# Crystals that contain beryllium: calculated density and volume per atom

For 7 crystals that contain beryllium, the table gives the density and volume per atom. These values come from calculations with PBE, carried out in the unnamed plane-wave code. Unlike the other columns, the mean atomic mass needs no calculation beyond the chemical formula. The volumes from PBE are usually slightly larger than measured ones, and the densities therefore slightly lower.

| crystal | structure | density (g/cm³) | volume per atom (Å³) | mean atomic mass (u) |
|---|---|---|---|---|
| LiBe4 | R-3m | 1.7 | 8.64 | 8.6 |
| Be2P | I4_1/amd | 2.4 | 11.16 | 16.3 |
| KBe5C2 | P6/mmm | 1.7 | 13.03 | 13.5 |
| Be3CdS2 | P4/mmm | 3.2 | 17.84 | 33.9 |
| Be4TeSe3 | Pmn2_1 | 4.5 | 18.65 | 50.1 |
| ZnBe2Te2O | P-3m1 | 4.7 | 20.77 | 59.1 |
| CsBe2 | fluorite | 1.8 | 46.25 | 50.3 |

There is a tendency here: where the mean atomic mass is higher, the density is mostly higher as well. The tendency does not always hold. For CsBe2 the mean atomic mass is 50.3 u, for Be3CdS2 it is 33.9 u. The density of CsBe2 is 1.8 g/cm³, which is lower than the 3.2 g/cm³ of Be3CdS2. That CsBe2 is less dense than Be3CdS2 despite its heavier atoms follows from the room they take up. The volume per atom is 46.25 Å³ for CsBe2 and 17.84 Å³ for Be3CdS2, and since density is mean atomic mass divided by volume per atom, this accounts for the difference. A close match in mean atomic mass does not guarantee one in density. Be4TeSe3 and CsBe2, at 50.1 u and 50.3 u, have densities of 4.5 g/cm³ and 1.8 g/cm³.